**Results for films that contain gallium: band gap, ionisation energy and electron affinity**

Listed below are 10 films that contain gallium together with their band gap, ionisation energy and electron affinity, as calculated with r2SCAN using GPAW. The geometries had been optimized with PBEsol prior to the calculations reported here.

| crystal | crystal structure | film | band gap (eV) | ionisation energy (eV) | electron affinity (eV) |
|---|---|---|---|---|---|
| AlGa2As2P(010) | Imm2 | 11.9 Å | 1.3 | 5.46 | 4.203 |
| Al2Ga4Sb3As3(11-20) | – | 8 Å, Sb at the surface | 0.7 | 4.74 | 4.007 |
| GaInP2(11-20) | P3m1 | 4.0 Å | 2.2 | 5.90 | 3.741 |
| GaAlAs2(11-20) | R3m | 8.0 Å | 1.4 | 5.46 | 4.106 |
| Ga2AsP(100) | Pmn2_1 | 3.9 Å | 2.0 | 5.67 | 3.656 |
| LiGaSeS(100) | Pmn2_1 | 9.7 Å | 2.4 | 6.04 | 3.634 |
| AlGa2AsP2(11-20) | P3m1 | 7.8 Å | 1.5 | 5.63 | 4.171 |
| Al2GaInP4(010) | Cm | 3.9 Å | 2.3 | 6.02 | 3.675 |
| AlGaSbP(11-20) | P3m1 | 8.2 Å | 1.5 | 5.28 | 3.816 |
| GaCuSe2(110) | I-42d | 3.9 Å | 2.1 | 5.73 | 3.605 |

The table shows a tendency for the ionisation energy to be higher in crystals whose band gap is larger. The comparison of AlGaSbP(11-20) with AlGa2As2P(010) departs from the trend: the band gap is 1.5 eV for AlGaSbP(11-20) and 1.3 eV for AlGa2As2P(010), but the ionisation energy is 5.28 eV and 5.46 eV, so AlGaSbP(11-20) has the lower value. Of all entries, LiGaSeS(100) shows the largest band gap and Al2Ga4Sb3As3(11-20) the smallest, with values of 2.4 eV and 0.7 eV. The mean band gap is 1.4 eV among the 6 crystals that contain aluminium and 2.2 eV among the others.